This table presents the effective electron mass and minimum direct gap of 13 crystals that contain sulfur. The values were computed with LDA using GPAW 26.7.0. All calculations start from geometries that had been relaxed with rev-vdW-DF2. The calculations say nothing about whether all of these crystals can be prepared, and some of them have so far existed only on paper.

| crystal | structure | electron mass (mₑ) | minimum direct gap (eV) |
|---|---|---|---|
| GeSnSeS | Pmc2_1 | 0.29 | 0.807 |
| HfSnS4 | P-3m1 | 0.43 | 1.456 |
| NbReW2S8 | Pmm2 | 0.65 | 1.269 |
| ZrSn2SeS5 | P3m1 | 0.55 | 0.997 |
| Ge2SbAsS5 | P3m1 | 0.44 | 0.460 |
| As4Te3S3 | Cm | 0.16 | 0.533 |
| Ge2SbS2I3 | Cmcm | 0.21 | 0.600 |
| Pb2SeS | Amm2 | 0.14 | 0.761 |
| ZrS2 | CdI2 type | 0.56 | 1.292 |
| Sn8Te2Se3S3 | Pm | 0.19 | 0.441 |
| GeSnS2 | Cmc2_1 | 0.31 | 0.897 |
| Ge3SnSe2S2 | Pm | 0.34 | 0.931 |
| PtSnS4 | P-3m1 | 0.40 | 1.227 |

A larger effective electron mass is usually accompanied by a larger minimum direct gap in this table. Not every pair follows the trend. Ge2SbAsS5, whose effective electron mass is larger than that of GeSnSeS (0.44 mₑ versus 0.29 mₑ), has a minimum direct gap of 0.460 eV, which is smaller than the 0.807 eV found for GeSnSeS. NbReW2S8 and HfSnS4 also run against the tendency: the effective electron mass is larger for NbReW2S8, at 0.65 mₑ compared with 0.43 mₑ, while the minimum direct gap of NbReW2S8, 1.269 eV, is smaller than that of HfSnS4, 1.456 eV. Of all the entries, HfSnS4 shows the largest minimum direct gap (1.456 eV) and Sn8Te2Se3S3 the smallest (0.441 eV).